The effective hole mass and band gap shown here were calculated for 12 crystals of two elements with GPAW at the rSCAN level. The calculations start from structures that had already been relaxed with PBEsol. The mean atomic mass needs no calculation, since it follows from each formula.

```
crystal    structure  hole mass (mₑ)  mean atomic mass (u)  band gap (eV)
CdSe     zinc blende             0.2                 95.69           1.03
CaSe       rock salt             0.4                 59.52           2.43
CaS        rock salt             0.5                 36.07           2.73
Ga2S3           R-3c             0.6                 47.13           1.11
In2S3           R-3c             0.7                 65.16           1.08
Al2S3           R-3c             0.7                 30.03           2.87
Al2O3           R-3c             1.2                 20.39           7.01
NaCl       rock salt             1.3                 29.22           5.91
Ga2O3           R-3c             1.4                 37.49           3.40
Lu2O3           R-3c             1.4                 79.59           4.60
NaH        rock salt             1.5                 12.00           4.32
HfO2          Pca2_1             2.0                 70.16           4.94
```

The largest effective hole mass belongs to HfO2 with 2.0 mₑ, the smallest effective hole mass to CdSe with 0.2 mₑ. A larger band gap tends to come with a larger effective hole mass. The trend does not always hold. Al2O3 has a larger band gap than NaH (7.01 eV against 4.32 eV), yet its effective hole mass is smaller: 1.2 mₑ compared with 1.5 mₑ. The tendency likewise fails for CaS and In2S3. With 2.73 eV against 1.08 eV, CaS has the larger band gap, while its effective hole mass (0.5 mₑ) is smaller than that of In2S3 (0.7 mₑ). Down the group, the effective hole mass does not change in one direction: Al2S3 0.7 mₑ, Ga2S3 0.6 mₑ, In2S3 0.7 mₑ.